### Crystals with the cubic perovskite structure: calculated minimum direct gap, density and lattice parameter a

The table lists the minimum direct gap, density and lattice parameter a of 8 crystals with the cubic perovskite structure, calculated with PBEsol+D3 in GPAW.

| crystal | minimum direct gap (eV) | density (g/cm³) | a (Å) |
|---|---|---|---|
| CsSrCl3 | 5.22 | 3.14 | 5.5717 |
| CsCdBr3 | 1.17 | 4.97 | 5.4515 |
| CsGeBr3 | 0.25 | 4.59 | 5.4426 |
| CsCdCl3 | 2.33 | 4.20 | 5.1790 |
| CsZnCl3 | 1.68 | 4.20 | 4.9387 |
| LaInO3 | 2.22 | 7.25 | 4.1043 |
| LaGaO3 | 3.53 | 7.28 | 3.8826 |
| LaAlO3 | 3.52 | 6.66 | 3.7644 |

Within this set, knowing the lattice parameter a of a crystal says little about its minimum direct gap. Of the crystals listed, CsSrCl3 has the largest minimum direct gap (5.22 eV) and CsGeBr3 the smallest (0.25 eV). The series LaAlO3 3.52 eV, LaGaO3 3.53 eV, LaInO3 2.22 eV differs in one element only, taken down its group, but the minimum direct gap shows no consistent direction.